Films with (10-11) faces that contain nickel: net spin moment per atom and density of states near the Fermi level from calculation

The table below lists the net spin moment per atom and density of states near the Fermi level of 10 films with (10-11) faces that contain nickel, all calculated with PBEsol in VASP.

```
crystal          crystal structure   film  net moment per atom (μB)  DOS within 0.2 eV of the Fermi level (states/eV per atom)
Ni(10-11)                      hcp  7.5 Å                     0.644                                                      1.996
Ni4Pd(10-11)                  R-3m  4.4 Å                     0.659                                                      1.819
Ni2Pt(10-11)                 P-3m1  6.4 Å                     0.557                                                      1.654
Ni3Au2(10-11)                 R-3m  9.4 Å                     0.321                                                      1.401
Co2Ni2Cu(10-11)               R-3m  4.2 Å                     0.975                                                      1.317
FeNi2Pt2(10-11)               R-3m  9.1 Å                     0.890                                                      1.268
Fe2Ni3(10-11)                 R-3m  6.4 Å                     1.487                                                      1.236
Fe3Ni2(10-11)                 R-3m  9.9 Å                     1.868                                                      1.210
FeNi(10-11)                   R-3m  6.4 Å                     1.687                                                      1.111
Fe2Ni(10-11)             CdI2 type  4.0 Å                     2.072                                                      1.090
```

As a rule, though not without exceptions, the density of states near the Fermi level is lower where the net spin moment per atom is larger. The rule does not hold for every pair. Ni(10-11) has a larger net spin moment per atom than Ni3Au2(10-11) (0.644 μB against 0.321 μB), yet a higher density of states near the Fermi level (1.996 states/eV per atom against 1.401 states/eV per atom). Of all the crystals listed, Ni(10-11) has the highest density of states near the Fermi level (1.996 states/eV per atom) and Fe2Ni(10-11) the lowest density of states near the Fermi level (1.090 states/eV per atom). Splitting the table helps: the 5 entries that contain iron average 1.183 states/eV per atom in density of states near the Fermi level, the remaining ones 1.637 states/eV per atom.